For 6 crystals of space group Pbam, the density and mean nearest-neighbour distance were calculated with PET-OMat-S+D3(BJ). The calculations were run in UPET 0.3.1, and the results are collected in the table. No calculation is needed for the mean atomic mass, which is given by the formula.

| crystal | density (g/cm³) | mean atomic mass (u) | mean nearest-neighbour distance (Å) |
|---|---|---|---|
| SiP2 | 2.607 | 30.0 | 2.2487 |
| BeBrCl | 2.821 | 41.5 | 2.0810 |
| Al4Bi2O9 | 6.205 | 44.7 | 1.8625 |
| Sr2HfO4 | 6.689 | 59.7 | 2.2095 |
| Nb2Pd3Se8 | 6.715 | 87.4 | 2.4813 |
| K4SnI6 | 3.904 | 94.2 | 3.3335 |

For Nb2Pd3Se8, a density of 6.715 g/cm³ is calculated, which is the highest in the table. The lowest density is that of SiP2, 2.607 g/cm³. Crystals with a higher mean atomic mass tend to have a higher density as well. This does not hold for every pair. K4SnI6 has a higher mean atomic mass than Sr2HfO4 (94.2 u against 59.7 u), but a lower density (3.904 g/cm³ against 6.689 g/cm³). Although the atoms of K4SnI6 are heavier on average, K4SnI6 has the lower density. The explanation lies in the volume per atom, which is 40.1 Å³ for K4SnI6 and 14.8 Å³ for Sr2HfO4. Density being mass per volume, the extra room more than makes up for the higher mass.